We calculated the ionisation energy, band gap and mean nearest-neighbour distance of 14 films that contain antimony with PBEsol. The calculations used VASP. The table gives the results.

```
crystal             crystal structure                    film  ionisation energy (eV)  band gap (eV)  mean nearest-neighbour distance (Å)
Na3Sb(10-11)                 P6_3/mmc                   8.3 Å                    2.79            0.3                               3.1261
LiSnSb(100)                    Cmc2_1                   6.4 Å                    3.97            0.3                               2.8555
Ca2SbBr(11-20)                  P-6m2                   5.3 Å                    4.25            1.5                               2.9774
AlIn2SbAs2(010)                  Imm2                   8.6 Å                    4.70            0.7                               2.5942
In5Sb3AsP(11-20)                  R3m                   8.9 Å                    4.75            0.8                               2.6742
GaInSb2(11-20)                      –  9 Å, Sb at the surface                    4.78            0.9                               2.6820
Ga3In2Sb5(100)                   Imm2                   4.4 Å                    4.85            1.0                               2.6503
Al3Ga3Sb2As3P(010)                 Cm                  18.4 Å                    4.92            0.6                               2.4467
Al6Sb3AsP2(010)                    Cm                  12.4 Å                    4.93            0.5                               2.4492
Al4GaSb4P(11-20)                  R3m                   8.5 Å                    4.93            0.7                               2.5619
AlGa2SbAs2(100)                  Imm2                   4.1 Å                    4.95            1.0                               2.4429
Al2SbAs(11-20)                   P3m1                   8.4 Å                    5.17            1.3                               2.4914
Al3SbAs2(11-20)                  P3m1                   4.1 Å                    5.48            1.7                               2.4438
BaTaSbO6(11-20)                  P312                  10.7 Å                    7.22            2.5                               2.0142
```

- The largest mean nearest-neighbour distance in the table belongs to Na3Sb(10-11) (3.1261 Å). The smallest mean nearest-neighbour distance belongs to BaTaSbO6(11-20) (2.0142 Å).
- Crystals with a larger mean nearest-neighbour distance tend to have a lower ionisation energy.
- An exception is GaInSb2(11-20). Its mean nearest-neighbour distance of 2.6820 Å is larger than the 2.5942 Å of AlIn2SbAs2(010). Its ionisation energy of 4.78 eV is higher than the 4.70 eV of AlIn2SbAs2(010).